Calculated Young's modulus, density, minimum optical phonon frequency and maximum zone-centre phonon frequency without LO shift for crystals of space group Pmm2

Here, 13 crystals of space group Pmm2 are listed with their Young's modulus, density, minimum optical phonon frequency and maximum zone-centre phonon frequency without LO shift. Each value was computed with PET-OMat-S in UPET 0.3.1.

| crystal | Young's modulus (GPa) | density (g/cm³) | min. optical phonon at Γ (cm⁻¹) | max. phonon at Γ, no LO shift (cm⁻¹) |
|---|---|---|---|---|
| FeNi2Pd | 202 | 9.467 | 118 | 258 |
| CoNiCuIr | 249 | 12.886 | 117 | 252 |
| CoCuRu2 | 247 | 10.610 | 116 | 257 |
| Ti3NbSi4 | 173 | 4.735 | 103 | 406 |
| Mg3AsP | 73 | 2.550 | 101 | 354 |
| MnFe2Ni8Pt | 237 | 9.939 | 94 | 273 |
| Fe2Ni3PdPt2 | 210 | 12.526 | 90 | 244 |
| MnNi4PdPt2 | 197 | 12.588 | 89 | 243 |
| Fe2Ni2PdPt3 | 207 | 14.013 | 85 | 237 |
| NiPdS2 | 55 | 5.426 | 52 | 408 |
| ZnAg6Si | 60 | 8.987 | 40 | 225 |
| SiSn2Pb | 48 | 5.801 | 34 | 289 |
| In4BiSbP2 | 51 | 5.516 | 32 | 274 |

The density ranges from 2.550 g/cm³ for Mg3AsP to 14.013 g/cm³ for Fe2Ni2PdPt3. Most crystals with a higher density show a lower maximum zone-centre phonon frequency without LO shift. This does not have to hold for every pair. One exception can be seen when CoNiCuIr is compared with ZnAg6Si. CoNiCuIr has the higher density, 12.886 g/cm³ against 8.987 g/cm³. But its maximum zone-centre phonon frequency without LO shift is higher, 252 cm⁻¹ against 225 cm⁻¹. Compare NiPdS2 and In4BiSbP2. Their density is almost the same, 5.426 g/cm³ and 5.516 g/cm³. Their maximum zone-centre phonon frequency without LO shift is not, with 408 cm⁻¹ for NiPdS2 and 274 cm⁻¹ for In4BiSbP2.